The table lists volume per atom and minimum optical phonon frequency for 13 crystals that contain molybdenum. All values were obtained from PBEsol calculations in VASP 6.6.1.

| crystal | volume per atom (Å³) | min. optical phonon at Γ (cm⁻¹) |
|---|---|---|
| HfVMo2 (P2/m) | 15.872 | 124.9 |
| Mo2Si3Ge (P4mm) | 13.675 | 164.2 |
| TiMoN (I4_1md) | 11.795 | 114.0 |
| W2MoO9 (P-3m1) | 13.743 | −315.2 |
| TiMo3 (Immm) | 15.288 | 190.5 |
| Ti3Rh2Mo (P4/mmm) | 14.710 | 89.4 |
| Al2NiMo (Heusler) | 13.358 | 183.5 |
| RuWMo2 (Heusler) | 15.051 | −56.5 |
| PtMo (P4/mmm) | 14.897 | 136.5 |
| Pd3Mo (I4/mmm) | 14.499 | 146.4 |
| HfNbMo2N4 (P3m1) | 10.342 | 79.1 |
| AlFe2Mo (Heusler) | 12.078 | 203.7 |
| V2RuMo (Heusler) | 13.515 | 200.9 |

Across the set, volume per atom spans 10.342 Å³ (HfNbMo2N4) to 15.872 Å³ (HfVMo2). In this set, minimum optical phonon frequency and volume per atom appear unrelated. Imaginary phonon frequencies appear in the table with a negative sign, and they mark the structure as not stable in this form.